# Calculated band gap and ionisation energy for films with (010) faces

Below are 6 films with (010) faces with their band gap and ionisation energy, each calculated with PBEsol using VASP 6.6.1.

```
crystal         crystal structure             film  band gap (eV)  ionisation energy (eV)
HfO2(010)                  P2_1/c            7.7 Å          1.949                    3.76
YIn2Cu3O6(010)               C2/m           10.1 Å          0.866                    4.72
Ba2LaNbO6(010)               C2/m           12.1 Å          2.612                    5.00
SiGe(010)                      Cm  3.9 Å, H-capped          1.952                    4.98
CaLiN(010)                   Pnma            7.3 Å          0.754                    3.05
Sc3AlInN5(010)                 Cm            8.9 Å          1.496                    4.11
```

As a rule, a higher ionisation energy goes with a larger band gap in this table. YIn2Cu3O6(010) runs against this: its ionisation energy is higher than that of HfO2(010) (4.72 eV against 3.76 eV), but its band gap is smaller (0.866 eV against 1.949 eV). The band gap is largest for Ba2LaNbO6(010) (2.612 eV) and smallest for CaLiN(010) (0.754 eV).